Worked example with crystals that contain hafnium: bulk modulus and elastic constant C11

In this example, SIESTA 5.4.2 and LDA were used to calculate the bulk modulus and elastic constant C11 for 11 crystals that contain hafnium, and the results are collected in the table below. Unlike the other columns, the mean atomic mass comes from the formula alone, not from the calculations.

```
crystal	structure	bulk modulus (GPa)	C11 (GPa)	mean atomic mass (u)
HfTe2	CdI2 type	38	88	144.6
HfWN2	P-6m2	347	630	97.6
HfTaGe2	P4/mmm	154	241	126.2
HfAlCu2	Heusler	168	217	83.1
HfTeSe	P3m1	39	100	128.4
Sc3Hf	P-6m2	75	135	78.3
Hf3N4	I-43d	130	133	84.5
HfO2	rutile	245	298	70.2
HfC	rock salt	269	582	95.3
HfZn3	Cu3Au type	133	172	93.7
HfH2	I4/mmm	167	272	60.2
```

Looking down the column, HfWN2 has the highest elastic constant C11 in the table (630 GPa), while HfTe2 has the lowest (88 GPa). One trend stands out: when the elastic constant C11 is higher, the bulk modulus is in most cases higher too. Not every pair follows it. Compare HfTaGe2 and HfAlCu2: the elastic constant C11 of HfTaGe2 is 241 GPa, that of HfAlCu2 is 217 GPa, but for the bulk modulus we find 154 GPa for HfTaGe2 and 168 GPa for HfAlCu2, so the bulk modulus of HfTaGe2 is lower.